All values in this table were calculated with r2SCAN, using VASP 6.6.1. It covers the change in volume per atom, distance to the site's neighbours and substitution energy of 8 point defects in crystals that contain aluminium.

\begin{tabular}{lrrrrr}
\hline
crystal & crystal structure & defect & change in volume (\%) & mean distance to neighbours (Å) & substitution energy (eV) \\
\hline
Al2In3P5 & R3m & Pb-doped, cell of 30 atoms & 2.555 & 2.7453 & 2.00 \\
AlGa5As6 & P3m1 & Hg-doped, cell of 36 atoms & 1.083 & 2.6016 & 1.77 \\
Ti3Al & P6\_3/mmc & In-doped, cell of 24 atoms & 1.499 & 2.9100 & 0.55 \\
GaAlSb2 & Pm & Si-doped, cell of 24 atoms & 0.549 & 2.6548 & 1.53 \\
CsAl3 & I-4m2 & Cd-doped, cell of 24 atoms & 1.041 & 2.7162 & 0.10 \\
NbAlRu2 & Heusler & Ti-doped, cell of 32 atoms & -0.598 & 2.6543 & -0.61 \\
Al4PN3 & Pm & C-doped, cell of 32 atoms & 0.405 & 1.9161 & 3.08 \\
Sc4AlN5 & I4/m & Ti-doped, cell of 30 atoms & -1.534 & 2.1463 & 0.43 \\
\hline
\end{tabular}

Of all entries, In-doped Ti3Al had the largest distance to the site's neighbours (2.9100 Å) and C-doped Al4PN3 the smallest (1.9161 Å). In most cases, the crystals with the larger distance to the site's neighbours also showed the larger change in volume per atom. Si-doped GaAlSb2 and Hg-doped AlGa5As6 went against this trend. Si-doped GaAlSb2 had the larger distance to the site's neighbours of the two (2.6548 Å against 2.6016 Å), yet its change in volume per atom was smaller: 0.549 % against 1.083 %.